Calculated formation energy, mean nearest-neighbour distance and density of crystals of space group Fm-3m

Calculated values of formation energy, mean nearest-neighbour distance and density for 10 crystals of space group Fm-3m follow. Method: PW91. Program: VASP. The mean atomic mass is not a calculated result. It follows from the formula. As a rule PW91 gives slightly larger volumes than experiment, hence slightly lower densities.

| crystal | formation energy (eV/atom) | mean atomic mass (u) | mean nearest-neighbour distance (Å) | density (g/cm³) |
|---|---|---|---|---|
| K2YAuCl6 | -1.7058 | 57.7 | 2.8664 | 3.125 |
| YAg2AuCl6 | -0.7931 | 71.4 | 2.8335 | 4.067 |
| Ca2OsH6 | -0.6271 | 30.7 | 1.9135 | 4.844 |
| Sr2OsH6 | -0.6000 | 41.3 | 1.9542 | 5.508 |
| Ti3Sn | -0.1765 | 65.6 | 2.8585 | 6.056 |
| Ba2TiSiO6 | -2.9518 | 44.7 | 2.0692 | 6.198 |
| TiCd2SiO6 | -2.0657 | 39.7 | 1.9768 | 6.289 |
| Zr3Sn | -0.2079 | 98.1 | 3.0692 | 7.319 |
| Ni3Sn | -0.1425 | 73.7 | 2.5729 | 9.334 |
| Hf3Sn | -0.0134 | 163.5 | 3.0413 | 12.541 |

Of all entries, Zr3Sn shows the largest mean nearest-neighbour distance (3.0692 Å) and Ca2OsH6 the smallest mean nearest-neighbour distance (1.9135 Å). A larger mean nearest-neighbour distance mostly goes with a higher mean atomic mass in this table. K2YAuCl6 has a larger mean nearest-neighbour distance than Ni3Sn (2.8664 Å against 2.5729 Å). Its mean atomic mass is nevertheless lower: 57.7 u against 73.7 u. Along Ti3Sn 2.8585 Å, Zr3Sn 3.0692 Å, Hf3Sn 3.0413 Å, one element moves down its group, and the mean nearest-neighbour distance goes up at some steps and down at others. Zr3Sn and Hf3Sn have nearly the same mean nearest-neighbour distance (3.0692 Å and 3.0413 Å) but clearly different mean atomic mass (98.1 u and 163.5 u).